Calculated surface energy and density of states near the Fermi level of films that contain tungsten

For 14 films that contain tungsten, the surface energy and density of states near the Fermi level below were calculated with PBE using SIESTA.

| crystal | crystal structure | film | surface energy (J/m²) | DOS within 0.2 eV of the Fermi level (states/eV per atom) |
|---|---|---|---|---|
| W5Mo2(100) | Fmmm | 4.8 Å | 3.977 | 1.0 |
| TiWO4(100) | Cmmm | 13.4 Å | 0.812 | 0.5 |
| WMoC(100) | I-4m2 | 4.3 Å | 2.313 | 0.6 |
| WMoN(110) | P2/m | 9.9 Å | 2.414 | 0.6 |
| TiGa6W(010) | C2/m | 7.6 Å | 1.315 | 0.6 |
| TiAl4W(010) | Amm2 | 5.8 Å | 1.855 | 0.8 |
| TiW2(001) | C2/m | 9.0 Å | 2.958 | 1.0 |
| Ta2W(110) | P4/mmm | 6.9 Å | 2.914 | 1.2 |
| TiW4(100) | C2/m | 19.4 Å | 3.595 | 0.8 |
| TaWCO(11-20) | P3m1 | 4.5 Å | 0.834 | 0.4 |
| NbW2Mo3(010) | Cmm2 | 9.0 Å | 3.014 | 0.8 |
| HfWO4(100) | Pmn2_1 | 7.6 Å | 1.418 | 0.3 |
| AlWMo2N4(010) | Cm | 4.6 Å | 1.302 | 0.3 |
| TiTa2W3(100) | P2/m | 5.6 Å | 3.335 | 1.2 |

The surface energy mostly follows the density of states near the Fermi level, being higher in crystals whose density of states near the Fermi level is higher. Against this, Ta2W(110) has a higher density of states near the Fermi level than TiW4(100) (1.2 states/eV per atom against 0.8 states/eV per atom) but a lower surface energy (2.914 J/m² against 3.595 J/m²).